Below are the minimum direct gaps of 10 crystals of space group R3m. These were computed, not measured. We used optB86b-vdW as run in VASP. The mean atomic mass came from the formula alone, not from the calculations.

\begin{tabular}{lrr}
\hline
crystal & mean atomic mass (u) & minimum direct gap (eV) \\
\hline
GaInP2 & 61.6 & 0.6 \\
InS & 73.4 & 0.7 \\
K4CdAsP & 53.5 & 0.8 \\
Cs4CdAsP & 107.1 & 0.9 \\
InSe & 96.9 & 0.2 \\
BaTiO3 & 46.6 & 2.6 \\
KNbO3 & 36.0 & 2.8 \\
InAlSb2 & 96.3 & 0.3 \\
MoSe2 & 84.6 & 1.5 \\
InTe & 121.2 & 0.2 \\
\hline
\end{tabular}

Among the crystals that contain indium, 5 in all, the minimum direct gap averaged 0.4 eV. The remaining crystals averaged 1.7 eV. A larger minimum direct gap generally went with a lower mean atomic mass. This was a tendency, not a strict rule.

An exception appeared with Cs4CdAsP. Its minimum direct gap of 0.9 eV exceeded the 0.6 eV of GaInP2. Its mean atomic mass of 107.1 u was nonetheless higher than that of GaInP2, which was 61.6 u. Likewise, MoSe2 did not follow the pattern when set against K4CdAsP. Its minimum direct gap was larger: 1.5 eV compared with 0.8 eV. Its mean atomic mass was nevertheless higher: 84.6 u compared with 53.5 u.